The following 16 point defects in crystals that contain indium are listed with their distance to the site's neighbours and change in volume per atom, as calculated with PBEsol in the program VASP 6.6.1.

| crystal | crystal structure | defect | mean distance to neighbours (Å) | change in volume (%) |
|---|---|---|---|---|
| In2SbP | P-4m2 | As-doped, cell of 32 atoms | 2.64 | −1.232 |
| AlGa2In2N5 | Imm2 | 20% C | 2.08 | 2.466 |
| Ga3In2As5 | R3m | Pb-doped, cell of 30 atoms | 2.72 | 1.437 |
| Ga3InAs4 | P3m1 | P-doped, cell of 48 atoms | 2.40 | −0.484 |
| InSb | I-4m2 | 25% Pb, +1.5% biaxial strain in the (001) plane | 2.97 | 3.689 |
| AlGa2In3As6 | P3m1 | Sn-doped, cell of 36 atoms | 2.66 | 1.350 |
| InAlSb2 | P-4m2 | 12.5% Cd, −2.25% biaxial strain in the (001) plane | 2.76 | 0.324 |
| Ga3InN4 | P3m1 | 16.7% Sn | 2.16 | 5.001 |
| GaIn2Sb3 | Pm | Te-doped, cell of 24 atoms | 2.89 | 1.385 |
| Al2In3Sb3As2 | R3m | 11.1% Sn | 2.73 | −0.308 |
| Ga2InAs3 | R3 | Ti-doped, cell of 24 atoms | 2.48 | −0.898 |
| Al2GaInO6 | Cm | Co-doped, cell of 30 atoms | 2.07 | 1.258 |
| InAuSn2 | P4mm | 25% Ag | 2.99 | −0.143 |
| GaInSbAs | Pmm2 | 25% Cd, −1.5% biaxial strain in the (001) plane | 2.68 | 0.596 |
| In2AsP | R-3m | 14.3% Si | 2.82 | −0.288 |
| InS | Pnnm | 6.25% Cd | 2.64 | −2.809 |

The change in volume per atom ranges from −2.809 % for InS with 6.25% Cd to 5.001 % for Ga3InN4 with 16.7% Sn. The distance to the site's neighbours does not follow the change in volume per atom in any clear way for these crystals.